### Results for crystals that contain silicon: volume per atom and density

For 15 crystals that contain silicon we calculated volume per atom and density with rVV10, using the unnamed code, and collected the results in the table. Mean atomic masses are listed for reference. They follow from the formula alone.

```
crystal      structure  volume per atom (Å³)  density (g/cm³)  mean atomic mass (u)
Hf3Si4Ge4C3        R3m                17.427            6.631                    70
SnSiO4            Cmmm                10.298            5.665                    35
Si4Ge2PbC3        P3m1                15.806            5.261                    50
SiSe2           C222_1                28.677            3.591                    62
ZrSi3Ge2C2        P3m1                15.655            4.571                    43
SiGe              P3m1                22.299            3.750                    50
SiC               P3m1                11.673            2.852                    20
SiSI2             C2/m                32.253            4.041                    78
Si2GeC           P-6m2                22.187            2.635                    35
CdSiTe2Se          R3m                27.182            5.800                    95
TaSiSnC           P3m1                17.107            8.245                    85
Si3Ge2Sn2C3       P3m1                17.246            4.843                    50
Ta2Si4C5          R-3m                11.555            6.980                    49
Si7C9             Pmm2                13.937            2.269                    19
Si2C3              R3m                10.349            2.959                    18
```

Of all entries, SiSI2 has the largest volume per atom (32.253 Å³) and SnSiO4 the smallest volume per atom (10.298 Å³). Crystals with a higher mean atomic mass mostly have a larger volume per atom as well. Compare Si4Ge2PbC3 with Si2GeC. With 50 u, Si4Ge2PbC3 has a higher mean atomic mass than Si2GeC (35 u), and still its volume per atom of 15.806 Å³ is smaller than that of Si2GeC, which is 22.187 Å³. We find a further exception in TaSiSnC and SiGe. Here TaSiSnC has the higher mean atomic mass, 85 u versus 50 u, while its volume per atom of 17.107 Å³ is smaller than the value of 22.299 Å³ for SiGe. For the 10 crystals that contain carbon, the mean volume per atom is 15.294 Å³. For all other crystals it is 24.142 Å³. Not all of the crystals listed here are necessarily possible to make, and calculations of this kind cannot tell. Some exist only on paper.